For 17 crystals of two elements, the volume per atom and elastic constant C13 given here come from CHGNet 0.3.0 calculations run in the chgnet package.

| crystal | structure | volume per atom (Å³) | C13 (GPa) |
|---|---|---|---|
| Na3Sb | P6_3/mmc | 30.37 | 3.05 |
| Na3As | P6_3/mmc | 25.63 | 7.07 |
| Na3P | P6_3/mmc | 23.60 | 15.37 |
| SiO2 | P3_121 | 13.82 | 29.61 |
| CuCl | wurtzite | 19.70 | 42.98 |
| NbPb2 | P6_222 | 23.98 | 50.38 |
| MoO3 | P4/nmm | 14.98 | 59.69 |
| WO3 | P4/nmm | 14.47 | 79.34 |
| In2O3 | R-3c | 13.26 | 82.69 |
| CaPd5 | P6/mmm | 18.64 | 84.08 |
| WSi2 | P6_422 | 13.61 | 104.06 |
| Al2O3 | R-3c | 8.77 | 117.30 |
| CuAu | P4/mmm | 14.97 | 129.96 |
| SiO2 | P4_2/mnm | 8.04 | 131.84 |
| Ta3Mo | P4/mmm | 17.62 | 175.63 |
| Ru3Mo | Cu3Au type | 14.39 | 259.40 |
| WN | WC type | 10.40 | 310.16 |

As a rule, though not strictly, the volume per atom falls as the elastic constant C13 rises in this table. CaPd5 and SiO2 (P3_121) go against this tendency: CaPd5 has the higher elastic constant C13 (84.08 GPa against 29.61 GPa), yet its volume per atom is larger (18.64 Å³ against 13.82 Å³). Averaged over the 3 crystals that contain sodium, the elastic constant C13 is 8.50 GPa, compared with 118.37 GPa for the rest.